# Calculated defect formation energy and maximum shift of a host atom of zirconium vacancies in crystals that contain silicon

The table below lists the defect formation energy and maximum shift of a host atom of 11 zirconium vacancies in crystals that contain silicon, all calculated with PBEsol in VASP.

```
crystal    crystal structure                        defect  defect formation energy (eV)  max. shift of a host atom (Å)
ZrCuSiP               P4/nmm  Zr vacancy, cell of 31 atoms                           4.8                            0.1
ZrSi                    Cmcm  Zr vacancy, cell of 23 atoms                           2.0                            0.1
Zr2SiGeS2              P-4m2  Zr vacancy, cell of 23 atoms                           4.5                            0.1
ZrCuSi2               P4/nmm  Zr vacancy, cell of 31 atoms                           4.8                            0.1
ZrHfSi2               Pmn2_1  Zr vacancy, cell of 31 atoms                           4.1                            0.1
ZrSiTe                P4/nmm  Zr vacancy, cell of 23 atoms                           4.3                            0.1
ZrTiSi2               P2_1/m  Zr vacancy, cell of 31 atoms                           3.9                            0.1
ZrTiWSi6                  P2  Zr vacancy, cell of 35 atoms                           3.9                            0.2
Zr4Co7Si6              Im-3m  Zr vacancy, cell of 33 atoms                           4.1                            0.2
ZrSi2                   Cmcm  Zr vacancy, cell of 29 atoms                           1.6                            0.2
Zr2SiGeO8              P-4m2  Zr vacancy, cell of 23 atoms                          17.7                            0.4
```

The highest defect formation energy in the table belongs to the Zr vacancy in Zr2SiGeO8, at 17.7 eV, and the lowest to the Zr vacancy in ZrSi2, at 1.6 eV. The maximum shift of a host atom and the defect formation energy show no obvious connection across these crystals.